### A survey of electron affinity, ionisation energy and minimum direct gap in films that contain selenium

This table gathers the electron affinity, ionisation energy and minimum direct gap of 7 films that contain selenium, all computed at the PBE+D3(BJ) level with CP2K. The geometries were not optimised in these calculations but taken from an earlier relaxation with PBE.

| crystal | crystal structure | film | electron affinity (eV) | ionisation energy (eV) | minimum direct gap (eV) |
|---|---|---|---|---|---|
| Cu2GeSe3(100) | Imm2 | 4.0 Å | 4.106 | 4.8 | 0.65 |
| CdHg4TeSe4(010) | Imm2 | 4.5 Å | 4.231 | 5.3 | 1.08 |
| Ga4CdAs4Se(11-20) | R3m | 8.2 Å | 3.970 | 5.1 | 1.15 |
| Bi2Se3(100) | Pnma | 5.8 Å | 4.478 | 5.5 | 1.26 |
| Zn2CdSe3(11-20) | P3m1 | 8.3 Å | 4.139 | 5.8 | 1.63 |
| ZnCdSe2(11-20) | P3m1 | 8.4 Å | 4.142 | 5.9 | 1.73 |
| ZnCdTeSe(11-20) | P3m1 | 4.4 Å | 3.408 | 5.8 | 2.36 |

A larger minimum direct gap usually goes along with a higher ionisation energy, although the pattern is not strict. One departure from the rule concerns Ga4CdAs4Se(11-20) and CdHg4TeSe4(010). Although Ga4CdAs4Se(11-20) has the larger minimum direct gap (1.15 eV, compared with 1.08 eV), its ionisation energy of 5.1 eV is lower than the 5.3 eV of CdHg4TeSe4(010). Averaged over the 3 crystals that contain zinc, the ionisation energy is 5.8 eV. For the remainder, the average is 5.2 eV.